### Table of shear modulus, elastic constant C11 and density for crystals of space group P4/mmm

Calculations with EAM in LAMMPS gave the shear modulus, elastic constant C11 and density of the 10 crystals of space group P4/mmm listed here.

\begin{tabular}{lrrr}
\hline
crystal & shear modulus (GPa) & C11 (GPa) & density (g/cm³) \\
\hline
TaW2Mo & 122.85 & 434.2 & 16.4 \\
CoMo3 & 98.51 & 329.2 & 9.7 \\
Co2Ni9Pt & 76.33 & 247.9 & 10.5 \\
Co3PdPt2 & 66.06 & 326.6 & 14.4 \\
Fe6NiCu & 64.68 & 277.4 & 8.0 \\
NiPt & 57.15 & 301.1 & 16.7 \\
FeNi2Pd & 52.28 & 182.2 & 9.5 \\
Fe9Pd2Pt & 42.54 & 171.5 & 10.1 \\
Ti4NiCu5 & 33.32 & 123.2 & 6.7 \\
CoCu6Ag & 29.09 & 128.2 & 9.0 \\
\hline
\end{tabular}

The shear modulus ranged from 29.09 GPa for CoCu6Ag to 122.85 GPa for TaW2Mo. The table showed a tendency for crystals of higher elastic constant C11 to have a higher shear modulus.

Compared with Co2Ni9Pt, NiPt had a higher elastic constant C11, 301.1 GPa against 247.9 GPa, but a lower shear modulus, 57.15 GPa against 76.33 GPa, contrary to the tendency. Taken separately, the 3 crystals that contain copper averaged 42.36 GPa in shear modulus, while the others averaged 73.67 GPa.